Calculated net spin moment per atom, density of states near the Fermi level and degree of spin polarisation near the Fermi level of crystals that contain manganese

Calculations with AM05 in SIESTA give the net spin moment per atom, density of states near the Fermi level and degree of spin polarisation near the Fermi level for the 13 crystals that contain manganese in the table below. The crystal structures used here had been relaxed beforehand with PBEsol. The mean atomic mass column is read off the formula of each crystal and was not calculated.

\begin{tabular}{lrrrrr}
\hline
crystal & structure & net moment per atom (μB) & mean atomic mass (u) & DOS within 0.2 eV of the Fermi level (states/eV per atom) & degree of spin polarisation (\%) \\
\hline
LaMnSi2 & Cmcm & 0.45 & 63 & 0.5 & 23.51 \\
LaMnSi & P4/nmm & 0.58 & 74 & 0.8 & 62.50 \\
NbMnO4 & I-4m2 & 0.65 & 35 & 0.2 & 73.23 \\
MnCo3Ni & R3m & 0.79 & 58 & 1.4 & 20.19 \\
Mn3Ge & P6\_3/mmc & 1.03 & 59 & 1.4 & 54.35 \\
MnFePd6 & Fm-3m & 1.08 & 94 & 0.8 & 17.68 \\
Mn5FeSn2 & Amm2 & 1.22 & 71 & 0.9 & 27.43 \\
Mn3Ge & Cu3Au type & 1.24 & 59 & 1.2 & 65.29 \\
MnFeCo3Ni3 & P4mm & 1.28 & 58 & 1.3 & 4.03 \\
Mn2PI & R-3m & 1.30 & 67 & 0.8 & 32.84 \\
MnN & rock salt & 1.33 & 34 & 0.6 & 15.40 \\
MnFeCo3Pd3 & P4mm & 1.50 & 76 & 1.0 & 34.02 \\
MnFe3Pd2Pt2 & Pmmm & 1.66 & 103 & 1.1 & 42.40 \\
\hline
\end{tabular}

The degree of spin polarisation near the Fermi level is highest for NbMnO4, at 73.23 %, and lowest for MnFeCo3Ni3, at 4.03 %. Knowing the degree of spin polarisation near the Fermi level of a crystal in this table tells us little about its net spin moment per atom. The 3 crystals that contain cobalt have a mean degree of spin polarisation near the Fermi level of 19.41 %, the others one of 41.46 %.